All values in the table are calculated. They cover the maximum atomic spin moment and gap between filled and empty levels of 17 point defects in crystals that contain hafnium and come from HSE06 runs in VASP. Before the calculations, the structures were relaxed using r2SCAN.

<table>
<tr><th>crystal</th><th>crystal structure</th><th>defect</th><th>max. spin moment of an atom (μB)</th><th>gap between filled and empty levels (eV)</th></tr>
<tr><td>HfSn3O8</td><td>Cmmm</td><td>Sn vacancy (site 2 of 2), cell of 23 atoms</td><td>0.4</td><td>0.06</td></tr>
<tr><td>Hf2Si3C5</td><td>R3m</td><td>Ta-doped, cell of 30 atoms</td><td>0.2</td><td>0.00</td></tr>
<tr><td>ThHf2O6</td><td>P-31m</td><td>Hf interstitial, cell of 28 atoms</td><td>0.7</td><td>0.91</td></tr>
<tr><td>HfSiC2</td><td>R3m</td><td>B-doped, cell of 28 atoms</td><td>0.2</td><td>0.00</td></tr>
<tr><td>Hf3N4</td><td>I-43d</td><td>Ir-doped, cell of 28 atoms</td><td>0.5</td><td>0.72</td></tr>
<tr><td>HfSn3S8</td><td>R-3m</td><td>Bi-doped, cell of 48 atoms</td><td>0.1</td><td>0.00</td></tr>
<tr><td>Hf2TiSiO8</td><td>Cmm2</td><td>O vacancy (site 3 of 4), cell of 23 atoms</td><td>0.9</td><td>2.12</td></tr>
<tr><td>HfTiAl4O10</td><td>Amm2</td><td>Ti interstitial, cell of 49 atoms</td><td>0.9</td><td>1.14</td></tr>
<tr><td>ZrHfO4</td><td>P-4m2</td><td>Hf vacancy, cell of 23 atoms</td><td>0.7</td><td>2.28</td></tr>
<tr><td>Hf3Si3N8</td><td>C2</td><td>N vacancy (site 3 of 4), cell of 27 atoms</td><td>0.3</td><td>0.83</td></tr>
<tr><td>ZrHfTi2O8</td><td>Imm2</td><td>25% Al</td><td>0.2</td><td>0.00</td></tr>
<tr><td>HfW2O8</td><td>P-3m1</td><td>Ta-doped, cell of 33 atoms</td><td>0.7</td><td>1.58</td></tr>
<tr><td>HfWO5</td><td>Cc</td><td>Ta-doped, cell of 28 atoms</td><td>0.7</td><td>1.78</td></tr>
<tr><td>HfTi2GeO8</td><td>P3</td><td>4.17% N</td><td>0.6</td><td>2.28</td></tr>
<tr><td>HfSiO4</td><td>I4_1/amd</td><td>Ru-doped, cell of 48 atoms</td><td>3.0</td><td>2.69</td></tr>
<tr><td>HfO2</td><td>P2_1/c</td><td>Mo-doped, cell of 24 atoms</td><td>1.7</td><td>3.13</td></tr>
<tr><td>HfVO4</td><td>Pmn2_1</td><td>V-on-Hf antisite, cell of 24 atoms</td><td>1.7</td><td>1.30</td></tr>
</table>

In most cases a crystal with a larger gap between filled and empty levels also has a larger maximum atomic spin moment. The tendency does not hold for HfTi2GeO8 with 4.17% N against the Ti interstitial in HfTiAl4O10: the gap between filled and empty levels is larger for HfTi2GeO8 with 4.17% N (2.28 eV against 1.14 eV), whereas its maximum atomic spin moment is smaller (0.6 μB against 0.9 μB). The Hf vacancy in ZrHfO4 and the V-on-Hf antisite in HfVO4 are a further exception: the Hf vacancy in ZrHfO4 has the larger gap between filled and empty levels (2.28 eV against 1.30 eV), yet its maximum atomic spin moment is smaller (0.7 μB against 1.7 μB). Splitting the table, the 12 crystals that contain oxygen give a mean gap between filled and empty levels of 1.61 eV, the remainder 0.31 eV.